For 14 crystals of two elements, the table gives the bulk modulus, Young's modulus and elastic constant C44 as obtained from PET-OMat-S calculations carried out with UPET 0.3.1.

| crystal | bulk modulus (GPa) | Young's modulus (GPa) | C44 (GPa) |
|---|---|---|---|
| Hf3N4 (Fd-3m) | 209.63 | 211 | 105.67 |
| Co3Ge (Cu3Au type) | 168.64 | 141 | 92.46 |
| Al3Rh (P6_3/mmc) | 130.58 | 137 | 41.81 |
| PtSn (NiAs type) | 121.07 | 105 | 51.29 |
| Zn2Cu5 (R-3m) | 122.84 | 105 | 36.73 |
| Pt5B4 (P6_3/mmc) | 233.89 | 105 | 55.24 |
| GaFe3 (Fm-3m) | 104.18 | 102 | 123.61 |
| Zn3Ni (Cu3Au type) | 111.04 | 92 | 65.26 |
| ScSi3 (Cu3Au type) | 73.40 | 74 | 39.36 |
| ZrS2 (fluorite) | 104.60 | 74 | 6.81 |
| Ge3As4 (P-43m) | 41.55 | 69 | 36.57 |
| LiHg (CsCl type) | 29.51 | 58 | 25.44 |
| Si3As4 (P6_3/m) | 49.01 | 47 | 22.88 |
| Mg3Sn (P6_3/mmc) | 41.57 | 38 | 11.37 |

The bulk modulus ranges from 29.51 GPa for LiHg to 233.89 GPa for Pt5B4. There is a general tendency in the table for the Young's modulus to be higher when the bulk modulus is higher. The trend does not hold for Pt5B4 and Co3Ge. With 233.89 GPa, Pt5B4 has the higher bulk modulus (against 168.64 GPa for Co3Ge), but its Young's modulus is lower: 105 GPa against 141 GPa.